Computed volume per atom, basal-plane Drude plasma energy and c-axis product of resistivity and mean free path for crystals of two elements

Using the unnamed code at the PBEsol level, I obtained the volume per atom, basal-plane Drude plasma energy and c-axis product of resistivity and mean free path for 7 crystals of two elements, as tabulated below. The mean atomic mass in the table is not a result of the calculations but follows directly from each formula.

| crystal | volume per atom (Å³) | mean atomic mass (u) | basal-plane Drude plasma energy (eV) | c-axis product of resistivity and mean free path (×10⁻¹⁶ Ω m²) |
|---|---|---|---|---|
| ZnPt (WC type) | 14.3 | 130.2 | 7.081 | 7.09 |
| Nb2Mo3 (I4/mmm) | 16.1 | 94.7 | 7.546 | 8.89 |
| Cu4Mo (I4/m) | 12.2 | 70.0 | 3.036 | 10.92 |
| ZrTi (P-3m1) | 19.6 | 69.5 | 3.494 | 20.55 |
| TiGe3 (I4/mmm) | 16.5 | 66.4 | 6.074 | 9.35 |
| Si3Sn (I4/mmm) | 17.6 | 50.7 | 14.297 | 4.94 |
| Na2Li (I4/mcm) | 31.7 | 17.6 | 5.434 | 12.77 |

I observe a tendency for the volume per atom to decrease as the mean atomic mass increases, with some exceptions. An exception: ZnPt has a higher mean atomic mass than Cu4Mo (130.2 u against 70.0 u), yet its volume per atom of 14.3 Å³ is larger than the 12.2 Å³ of Cu4Mo. In terms of volume per atom, Na2Li (31.7 Å³) and Cu4Mo (12.2 Å³) mark the two ends of the set.